Calculations with MACE-MPA-0 in MACE give the maximum shift of a host atom and defect formation energy of the 11 point defects in crystals that contain tellurium listed here.

```
crystal,crystal structure,defect,max. shift of a host atom (Å),defect formation energy (eV)
In4Te3O3,Cm,"H interstitial, cell of 31 atoms",0.516,-0.374
Sc2Te2Se,P-6m2,"Se-on-Te antisite, cell of 35 atoms",0.507,-0.374
Na2Te,antifluorite,"Li interstitial, cell of 25 atoms",2.925,-0.056
MgCdTe2,P3m1,"Mg interstitial, cell of 37 atoms",2.904,0.700
Ge7Te6Se,R3,"Ge-on-Te antisite (site 2 of 2), cell of 28 atoms",0.325,1.127
GaTe,–,"Ga vacancy, sheet, cell of 35 atoms",0.829,1.204
Zr6MnTe2,P-62m,"Mn-on-Te antisite, cell of 27 atoms",0.117,2.412
Al5Ga3Te4Se4,–,"Ga-on-Se antisite (site 1 of 3), sheet, cell of 32 atoms",0.204,2.560
Ba2CuTeO2,P4/mmm,"O vacancy, cell of 23 atoms",0.253,2.647
MgZn2Te3,Pmm2,"Mg vacancy, cell of 23 atoms",0.206,2.770
Sc2GeTe3Se,–,"Te vacancy (site 2 of 3), sheet, cell of 27 atoms",0.101,3.238
```

There is a tendency for the maximum shift of a host atom to be smaller where the defect formation energy is higher. The trend does not hold everywhere. Compared with the Se-on-Te antisite in Sc2Te2Se, the Mg interstitial in MgCdTe2 has a higher defect formation energy (0.700 eV against -0.374 eV), but its maximum shift of a host atom is larger (2.904 Å against 0.507 Å). Among these crystals, the maximum shift of a host atom is largest for the Li interstitial in Na2Te and smallest for the Te vacancy in Sc2GeTe3Se, at 2.925 Å and 0.101 Å respectively. All defects considered are neutral. Their energies refer to atoms exchanged with the pure elements.